**Elastic constant C11, Young's modulus and elastic constant C33 for a set of crystals of two elements**

PET-OMat-S calculations in UPET 0.3.1 gave the elastic constant C11, Young's modulus and elastic constant C33 listed here for 13 crystals of two elements.

| crystal | structure | C11 (GPa) | Young's modulus (GPa) | C33 (GPa) |
|---|---|---|---|---|
| MnFe2 | P-3m1 | 330 | 200 | 326.8 |
| Cr3P | I-42m | 320 | 256 | 368.6 |
| Ni2Pd | I4/mmm | 289 | 192 | 223.5 |
| Ta2Ag | I4/mcm | 272 | 71 | 309.1 |
| FeCu | P4/mmm | 272 | 163 | 226.5 |
| ScCr2 | P6_3/mmc | 187 | 84 | 194.0 |
| Nb5P6 | P6_3/mcm | 172 | 141 | 168.2 |
| Si13Ge | R3m | 171 | 143 | 179.8 |
| SiGe | R3 | 146 | 125 | 169.5 |
| ThAg2 | P6/mmm | 138 | 80 | 100.2 |
| Ni2Ge3 | P-3m1 | 127 | 45 | 159.4 |
| Tl4C3 | R-3m | 123 | 73 | 88.9 |
| Na3Bi | P6_3/mmc | 34 | 24 | 37.8 |

- The highest Young's modulus belongs to Cr3P (256 GPa), the lowest to Na3Bi (24 GPa).
- Broadly, elastic constant C11 and Young's modulus rise together, so a higher elastic constant C11 usually means a higher Young's modulus.
- The trend fails for Ta2Ag against SiGe. With the higher elastic constant C11 (272 GPa against 146 GPa), Ta2Ag has the lower Young's modulus (71 GPa against 125 GPa).